Crystals of space group P3m1 and their calculated maximum zone-centre phonon frequency without LO shift, elastic constant C44 and band gap

Listed here are 9 crystals of space group P3m1 together with their maximum zone-centre phonon frequency without LO shift, elastic constant C44 and band gap, which were computed with rVV10 using the unnamed code.

| crystal | max. phonon at Γ, no LO shift (cm⁻¹) | C44 (GPa) | band gap (eV) |
|---|---|---|---|
| PtTeO | 285.5 | 6.4 | 0.00 |
| Zr4Te3Se3S2 | 294.1 | 3.8 | 0.00 |
| Mo4Te3Se3S2 | 391.4 | 14.4 | 0.00 |
| Pt2TeSe2S | 279.0 | 25.8 | 0.00 |
| W4TeS7 | 410.4 | 14.4 | 0.20 |
| HfZnGe2O5 | 541.6 | 2.9 | 0.24 |
| ScGe2SbTe5 | 219.0 | 25.9 | 0.42 |
| W4Te7Se | 255.5 | 16.6 | 0.50 |
| Ga3InS4 | 330.5 | 10.5 | 0.79 |

Among the entries, ScGe2SbTe5 has the highest elastic constant C44 at 25.9 GPa, while HfZnGe2O5 has the lowest, at 2.9 GPa. There is a general tendency for the maximum zone-centre phonon frequency without LO shift to be lower in crystals whose elastic constant C44 is higher. This is not without exceptions. W4TeS7, whose elastic constant C44 of 14.4 GPa is higher than that of Zr4Te3Se3S2 (3.8 GPa), has a maximum zone-centre phonon frequency without LO shift of 410.4 cm⁻¹, which is higher than the 294.1 cm⁻¹ of Zr4Te3Se3S2.